# Calculated density and band gap of crystals that contain magnesium

Calculations with PBEsol in VASP 6.6.1 gave the density and band gap listed here for 19 crystals that contain magnesium. The mean atomic mass was derived from the formula rather than computed.

```
crystal        structure  mean atomic mass (u)  density (g/cm³)  band gap (eV)
MgH2                Pbcn                  8.77              1.5            3.4
Mg2ZnC3N6           C2/m                 19.51              3.0            2.9
Mg2ZrSiO6           Pmm2                 26.39              3.7            2.3
Mg5Zn               P2/m                 31.15              2.5            0.0
MgZn4O5             Imm2                 36.58              5.1            1.0
Mg5Co9P7             P-6                 41.37              5.6            0.0
MgCdO2              P3m1                 42.18              5.0            0.8
RbMgCl3         P6_3/mmc                 43.22              2.8            5.0
Mg4PbS5           I4/mmm                 46.47              4.0            0.5
MgZnAsCl            P3m1                 50.01              3.3            0.0
MgCd3O4            Pm-3m                 53.19              7.1            0.0
Mg3Ag2P2Se        P4/mmm                 53.70              4.9            0.0
MgZn5Se3S3            Pm                 57.02              4.4            1.5
MgHgS2             P-4m2                 72.25              5.0            1.1
MgAg3         Cu3Au type                 86.98              8.5            0.0
MgCd4HgSe4S2          Cm                 87.88              5.4            0.6
MgCd5Te6            P3m1                112.66              5.5            0.9
CaYbMg4Bi4          C2/m                114.63              6.5            0.5
MgSn2PbTe4          Cmmm                122.42              6.7            0.0
```

For density, the extremes were MgAg3 at 8.5 g/cm³ and MgH2 at 1.5 g/cm³. On the whole, the density rose with the mean atomic mass, though not in every case. One exception was MgZn5Se3S3: its mean atomic mass was higher than that of Mg5Co9P7 (57.02 u against 41.37 u), yet its density was lower (4.4 g/cm³ against 5.6 g/cm³). Although the atoms of MgZn5Se3S3 were heavier, its volume per atom of 21.3 Å³, against 12.2 Å³ for Mg5Co9P7, made it the less dense of the two. MgAg3 (86.98 u) and MgCd4HgSe4S2 (87.88 u) were close in mean atomic mass but far apart in density, at 8.5 g/cm³ and 5.4 g/cm³.